For 12 crystals that contain cobalt, the band gap on the k-point mesh and net spin moment per atom given below were obtained from r2SCAN calculations performed in VASP. Before these calculations, all structures were relaxed with PBE+U. Zero stands for any gap under 0.1 eV. The column for mean atomic mass is derived from the formula and does not depend on the calculations.

```
crystal	structure	gap on the k-point mesh (eV)	mean atomic mass (u)	net moment per atom (μB)
K3CoF6	I4/mmm	1.13	29.0	0.000
Rb3CoNi2F9	P6_3/mmc	1.94	40.2	0.000
Sr2CoTeO6	P2_1/c	1.31	45.8	0.000
GaCoF5	Cmcm	1.91	31.9	0.000
KBaCoO3	Cmce	0.78	47.2	0.001
Rb2HfCo3F12	R-3m	1.36	41.9	0.166
Tl6CoO4	P4_2/nmc	0.00	122.7	0.277
Li2TiCo2O5	C2	0.99	26.0	0.300
NaCoAsO4	R-3	1.27	31.5	0.428
V2Co2O3F9	C2	0.00	27.4	0.437
CoCuAgO2	Pnma	0.00	52.5	0.534
YMn4Co3O12	Im-3	0.00	33.9	0.931
```

The 8 crystals that contain oxygen have a mean net spin moment per atom of 0.363 μB, the others one of 0.042 μB. In most cases, the net spin moment per atom is smaller where the band gap on the k-point mesh is larger. Rb2HfCo3F12 and K3CoF6 depart from this tendency. Rb2HfCo3F12 has the larger band gap on the k-point mesh (1.36 eV against 1.13 eV), yet its net spin moment per atom (0.166 μB) is larger than that of K3CoF6 (0.000 μB).